Calculations with PBEsol, performed in Quantum ESPRESSO 7.5, provide the maximum atomic spin moment and maximum gap near the Fermi level of the 14 hydrogen interstitials in crystals that contain oxygen gathered in the following table.

\begin{tabular}{lrrrr}
\hline
crystal & crystal structure & defect & max. spin moment of an atom (μB) & max. gap near the Fermi level (eV) \\
\hline
BaO2 & I4/mmm & H interstitial, cell of 25 atoms & 0.055 & 2.0 \\
HfSiO4 & I4\_1/a & H interstitial, cell of 25 atoms & 0.123 & 4.8 \\
AgCNO & R3m & H interstitial, cell of 33 atoms & 0.271 & 1.4 \\
HfTiO4 & P2\_1/m & H interstitial, cell of 25 atoms & 0.325 & 3.4 \\
Hf3TiO8 & I-42m & H interstitial, cell of 25 atoms & 0.394 & 3.4 \\
MgZnAl4O8 & F-43m & H interstitial, cell of 29 atoms & 0.412 & 1.3 \\
LiBO2 & I-42d & H interstitial, cell of 33 atoms & 0.446 & 2.5 \\
BaTiO3 & P4mm & H interstitial, cell of 41 atoms & 0.478 & 1.5 \\
Na3VO4 & I-42m & H interstitial, +2.4\% biaxial strain in the (001) plane, cell of 33 atoms & 0.510 & 3.1 \\
NiP2O6 & P-31m & H interstitial, cell of 28 atoms & 1.440 & 1.7 \\
FeH2SO5 & C2/c & H interstitial, cell of 37 atoms & 3.185 & 1.0 \\
LiMnO2 & Fddd & H interstitial, cell of 33 atoms & 3.578 & 0.5 \\
Mg3MnO4 & Pm-3m & H interstitial, cell of 33 atoms & 3.843 & 0.5 \\
ZrMnO3 & R-3 & H interstitial, cell of 41 atoms & 3.933 & 0.7 \\
\hline
\end{tabular}

In most cases, a crystal with a larger maximum gap near the Fermi level than another has a smaller maximum atomic spin moment. Not every pair follows this pattern. Although the H interstitial in Na3VO4 has a larger maximum gap near the Fermi level than the H interstitial in AgCNO, 3.1 eV versus 1.4 eV, its maximum atomic spin moment of 0.510 μB is larger than that of the H interstitial in AgCNO, which is 0.271 μB. The mean maximum gap near the Fermi level is 3.9 eV among the 3 crystals that contain hafnium and 1.5 eV among the remaining ones.